## A table of point defects in crystals that contain phosphorus with their distance to the site's neighbours and maximum gap near the Fermi level

In the table, 16 point defects in crystals that contain phosphorus appear with their distance to the site's neighbours and maximum gap near the Fermi level. Each value was calculated with r2SCAN in the unnamed code.

| crystal | crystal structure | defect | mean distance to neighbours (Å) | max. gap near the Fermi level (eV) |
|---|---|---|---|---|
| MgGeP2 | I-42d | 25% Pb | 2.58 | 1.3 |
| Al2GaAs2P | Cm | 25% Te | 2.70 | 1.6 |
| ZnGeP2 | I-42d | Cd-doped, cell of 40 atoms | 2.51 | 1.5 |
| Ga2In3P5 | R3m | Mg-doped, cell of 30 atoms | 2.49 | 0.9 |
| CdSnP2 | I-42d | Ga-doped, cell of 40 atoms | 2.38 | 0.9 |
| BP | wurtzite | 2.78% Sn | 2.33 | 1.1 |
| In4CdP4S | R3m | Al-doped, cell of 40 atoms | 2.41 | 1.0 |
| GaP | zinc blende | Se-doped, cell of 32 atoms | 2.60 | 0.5 |
| InP | wurtzite | Ir-doped, cell of 36 atoms | 2.29 | 0.4 |
| Cu2AgPS4 | I-42m | Hg-doped, cell of 32 atoms | 2.66 | 1.1 |
| MgPSe3 | – | 25% Si, sheet | 2.24 | 2.6 |
| In7As6P | R3 | Zn-doped, cell of 28 atoms | 2.46 | 0.3 |
| AlGaIn2As2P2 | Fmm2 | Fe-doped, cell of 32 atoms | 2.40 | 0.3 |
| ZnSnP2 | I-42d | Ti-doped, cell of 40 atoms | 2.40 | 1.0 |
| In3AsP2 | Cm | 5.56% Ru | 2.31 | 0.4 |
| Al5Ga3AsP7 | R3m | B-doped, cell of 48 atoms | 2.08 | 1.7 |

Reading down the column, we found the largest distance to the site's neighbours for Al2GaAs2P with 25% Te (2.70 Å) and the smallest distance to the site's neighbours for B-doped Al5Ga3AsP7 (2.08 Å). Comparing the columns for maximum gap near the Fermi level and distance to the site's neighbours revealed no clear tendency in either direction.